## Computed band gap and effective hole mass for a set of crystals that contain indium

This table collects the band gap and effective hole mass of 8 crystals that contain indium. The values come from RPBE calculations carried out in SIESTA 5.4.2. The geometries come from an earlier relaxation with PBE.

| crystal | structure | band gap (eV) | hole mass (mₑ) |
|---|---|---|---|
| Al3GaIn2N6 | P31m | 1.571 | 0.491 |
| Al2GaInO6 | R3 | 3.023 | 1.838 |
| Na2In2S3 | C2/m | 1.543 | 0.664 |
| ScInO3 | C2/m | 2.812 | 2.774 |
| InTlSe2 | I4/mcm | 0.869 | 0.569 |
| Sc5InN6 | C2/m | 0.568 | 0.478 |
| Sc3InN4 | P-6m2 | 1.290 | 0.297 |
| Ga3InN4 | P3m1 | 0.724 | 0.386 |

Of all entries, Al2GaInO6 has the largest band gap, at 3.023 eV. Sc5InN6 has the smallest, at 0.568 eV. A larger effective hole mass generally goes with a larger band gap.

An exception is Sc5InN6. With a larger effective hole mass than Sc3InN4 (0.478 mₑ and 0.297 mₑ), it has the smaller band gap (0.568 eV and 1.290 eV). Dividing the table by whether the crystals contain nitrogen gives 4 crystals with a mean band gap of 1.038 eV and a remainder with a mean of 2.062 eV.